Computed maximum atomic spin moment and gap between filled and empty levels of point defects in crystals that contain magnesium

The table lists the maximum atomic spin moment and gap between filled and empty levels of 10 point defects in crystals that contain magnesium. All values were calculated with r2SCAN in the unnamed plane-wave code. The crystal structures were relaxed with PBEsol before these calculations.

```
crystal,crystal structure,defect,max. spin moment of an atom (μB),gap between filled and empty levels (eV)
Mg2Zn3CdO6,R3,"Zn vacancy, cell of 23 atoms",0.37,0.00
Mg5ZnO6,Amm2,"Zn vacancy, cell of 47 atoms",0.21,0.00
Mg3TeO6,R-3,"N-doped, cell of 40 atoms",0.62,1.43
MgTa2O6,Pmn2_1,"Mg vacancy, cell of 35 atoms",0.31,0.00
MgF2,P4_2/mnm,"F interstitial, cell of 25 atoms",0.45,2.11
MgCoGeO4,Imma,"Mg-on-Co antisite, cell of 28 atoms",2.43,1.46
MgTiGeO5,Amm2,"Cu-doped, cell of 48 atoms",0.66,1.32
MgGa2GeN4,I-4,"Mg vacancy, cell of 31 atoms",0.38,0.41
Mg3Zn2O5,R-3m,"Zn vacancy, cell of 39 atoms",0.21,0.00
Mg4SiGeO8,I-4,"Mg vacancy, cell of 27 atoms",0.34,0.00
```

Sorting by maximum atomic spin moment roughly sorts by gap between filled and empty levels too. Crystals with a larger maximum atomic spin moment mostly have a larger gap between filled and empty levels. One exception is Cu-doped MgTiGeO5. It has a larger maximum atomic spin moment than the F interstitial in MgF2 (0.66 μB against 0.45 μB), but its gap between filled and empty levels is smaller (1.32 eV against 2.11 eV). 3 crystals in the table contain zinc. Their mean gap between filled and empty levels is 0.00 eV, against 0.96 eV for the rest.